### Crystals that contain magnesium: formation energy, density and mean nearest-neighbour distance

The formation energy, density and mean nearest-neighbour distance given here for 7 crystals that contain magnesium came from PET-OMat-S calculations run in UPET.

```json
[
  {"crystal": "Mg3Zn", "structure": "Cu3Au type", "formation energy (eV/atom)": -0.0246, "density (g/cm³)": 2.8, "mean nearest-neighbour distance (Å)": 3.059},
  {"crystal": "La2Mg17", "structure": "R-3m", "formation energy (eV/atom)": -0.0698, "density (g/cm³)": 2.4, "mean nearest-neighbour distance (Å)": 3.049},
  {"crystal": "La2Mg3Cd5", "structure": "Amm2", "formation energy (eV/atom)": -0.1867, "density (g/cm³)": 5.7, "mean nearest-neighbour distance (Å)": 2.939},
  {"crystal": "MgCd3Te4", "structure": "Cc", "formation energy (eV/atom)": -0.5656, "density (g/cm³)": 5.0, "mean nearest-neighbour distance (Å)": 2.844},
  {"crystal": "Mg3Cd3Te5Se", "structure": "Cm", "formation energy (eV/atom)": -0.7193, "density (g/cm³)": 4.6, "mean nearest-neighbour distance (Å)": 2.768},
  {"crystal": "Mg2ZnS3", "structure": "P-3m1", "formation energy (eV/atom)": -1.1108, "density (g/cm³)": 3.3, "mean nearest-neighbour distance (Å)": 2.586},
  {"crystal": "CaMgHN", "structure": "C2", "formation energy (eV/atom)": -0.6983, "density (g/cm³)": 2.5, "mean nearest-neighbour distance (Å)": 2.197}
]
```

In most pairs of crystals, the one with the higher formation energy also had the larger mean nearest-neighbour distance. Not every pair followed it. CaMgHN had a higher formation energy than Mg3Cd3Te5Se (-0.6983 eV/atom against -0.7193 eV/atom), but a mean nearest-neighbour distance of 2.197 Å, which was smaller than the 2.768 Å of Mg3Cd3Te5Se.